Crystals that contain oxygen, with calculated net spin moments per atom

Listed below are 10 crystals that contain oxygen with their net spin moments per atom, as calculated with SCAN in GPAW. The geometries used here came from an earlier relaxation with r2SCAN. The mean atomic mass came from the formula alone and needed no calculation.

| crystal | structure | net moment per atom (μB) | mean atomic mass (u) |
|---|---|---|---|
| Ba2CoMoO6 | Fm-3m | 0.30 | 52.6 |
| Ba2CoWO6 | Fm-3m | 0.30 | 61.3 |
| BaCaCoWO6 | F-43m | 0.30 | 51.6 |
| SrRuO3 | I4/mcm | 0.40 | 47.3 |
| VPbO3 | P4mm | 0.00 | 61.2 |
| Ba2TaFeO6 | P4/mmm | 0.47 | 60.7 |
| Y3TiO6 | P-62m | 0.08 | 41.1 |
| La3TiO6 | P-62m | 0.07 | 56.1 |
| V2Mn2O7 | C2/m | 0.91 | 29.4 |
| FeSbO2F2 | C2/c | 0.00 | 41.3 |

Sorting the crystals by net spin moment per atom left their values of mean atomic mass without any clear pattern.